Listed below are the distance to the site's neighbours, change in volume per atom and maximum gap near the Fermi level of 13 point defects in crystals that contain silicon. None of the values is taken from experiment: each was calculated with LDA, with CP2K used for the runs.

| crystal | crystal structure | defect | mean distance to neighbours (Å) | change in volume (%) | max. gap near the Fermi level (eV) |
|---|---|---|---|---|---|
| CdSiAs2 | I-42d | 10% Ga | 2.50 | −0.1 | 0.5 |
| ZnSiP2 | I-42d | 10% Sn | 2.45 | 1.7 | 1.2 |
| Si7Ge6C | R3 | Al-doped, cell of 28 atoms | 2.40 | 0.7 | 0.4 |
| TiSi5C6 | P3m1 | 16.7% N | 1.91 | −1.3 | 0.7 |
| Si3SnC4 | P3m1 | 8.33% In, −1.5% biaxial strain in the (0001) plane | 2.12 | 1.4 | 1.2 |
| CdSiP2 | I-42d | 25% Zn | 2.38 | −2.7 | 1.2 |
| SiGeO4 | I-4 | Al-doped, +2.25% biaxial strain in the (001) plane, cell of 24 atoms | 1.73 | 3.2 | 4.9 |
| SiGe | zinc blende | 6.25% In | 2.53 | 1.7 | 0.4 |
| SiC | P3m1 | P-doped, cell of 40 atoms | 1.82 | −0.5 | 1.7 |
| Si4SnC5 | R3m | P-doped, cell of 40 atoms | 2.17 | 2.9 | 0.2 |
| Si3Ge2 | R-3m | B-doped, cell of 30 atoms | 2.10 | −2.8 | 0.4 |
| SiGe2 | I-4m2 | Bi-doped, cell of 30 atoms | 2.67 | 2.4 | 0.5 |
| ZnSiAsP | Cc | Al-doped, cell of 32 atoms | 2.37 | 0.7 | 1.1 |

Of the crystals listed, Al-doped SiGeO4 has the largest change in volume per atom (3.2 %), while B-doped Si3Ge2 has the smallest change in volume per atom (−2.8 %). The change in volume per atom and the distance to the site's neighbours appear to vary independently of each other in this set.